Overview of longitudinal speed of sound, heat capacity at 300 K, linear thermal expansion coefficient at 300 K and mean nearest-neighbour distance for crystals of space group P-4m2

I've put the longitudinal speed of sound, heat capacity at 300 K, linear thermal expansion coefficient at 300 K and mean nearest-neighbour distance of 6 crystals of space group P-4m2 into the table below. The figures come from PET-OMAD-S calculations run in UPET 0.3.1.

| crystal | longitudinal speed of sound (km/s) | isobaric heat capacity at 300 K (J/(K·mol of atoms)) | linear thermal expansion at 300 K (×10⁻⁶/K) | mean nearest-neighbour distance (Å) |
|---|---|---|---|---|
| SiSnC2 | 7.4 | 16.5 | 3.08 | 1.9817 |
| ScAlN2 | 8.6 | 17.4 | 3.69 | 1.9654 |
| ZnCd2HgS4 | 4.0 | 23.2 | 4.46 | 2.4562 |
| Nb2Fe2SbAs | 5.7 | 23.1 | 7.31 | 2.4916 |
| LuYPt2Sb2 | 4.0 | 24.4 | 7.85 | 2.8069 |
| LuYNi2Sb2 | 4.5 | 24.3 | 12.01 | 2.6951 |

- On the whole, crystals with a larger mean nearest-neighbour distance also have a higher heat capacity at 300 K, though not without exceptions.
- SiSnC2 has a larger mean nearest-neighbour distance than ScAlN2 (1.9817 Å against 1.9654 Å), but its heat capacity at 300 K, 16.5 J/(K·mol of atoms), is lower than that of ScAlN2, 17.4 J/(K·mol of atoms).
- The mean nearest-neighbour distance ranges from 1.9654 Å for ScAlN2 up to 2.8069 Å for LuYPt2Sb2.

Calculations of this kind can't tell us whether all of these crystals can actually be made, and some of them exist only on paper.